**Selenium-doped crystals that contain tellurium: distance to the site's neighbours, change in volume per atom and gap between filled and empty levels**

For 7 selenium-doped crystals that contain tellurium, the distance to the site's neighbours, change in volume per atom and gap between filled and empty levels given here were calculated with PBE, using GPAW 26.7.0.

```
crystal     crystal structure                                                                 defect  mean distance to neighbours (Å)  change in volume (%)  gap between filled and empty levels (eV)
Cu3TeS3Cl                  Cm  Se-doped, +0.5% biaxial strain in the (11-20) plane, cell of 32 atoms                             2.38                   0.4                                       0.0
Zn2TeS                    R3m                                             Se-doped, cell of 28 atoms                             2.54                   1.0                                       0.3
Li2MoSiTe6                 Cm                                             Se-doped, cell of 30 atoms                             2.55                  -1.1                                       0.2
ZnCd3Te4                P-43m                                             Se-doped, cell of 32 atoms                             2.67                  -1.2                                       0.7
CdTe              zinc blende                                             Se-doped, cell of 32 atoms                             2.71                  -1.2                                       0.6
Pb2TeS                   R-3m   Se-doped, −1.5% biaxial strain in the (0001) plane, cell of 28 atoms                             3.09                   0.5                                       0.3
Na2Te                    Pnma                                             Se-doped, cell of 24 atoms                             3.18                  -2.2                                       1.6
```

At 1.6 eV, the gap between filled and empty levels of Se-doped Na2Te is the largest listed here. The smallest value, 0.0 eV, is that of Se-doped Cu3TeS3Cl. Crystals with a larger gap between filled and empty levels mostly also have a larger distance to the site's neighbours. Se-doped ZnCd3Te4 goes against this trend. Its gap between filled and empty levels is larger than that of Se-doped Pb2TeS, 0.7 eV against 0.3 eV. Yet its distance to the site's neighbours is smaller, 2.67 Å against 3.09 Å. The 3 crystals that contain sulfur have a mean gap between filled and empty levels of 0.2 eV, and the others one of 0.8 eV.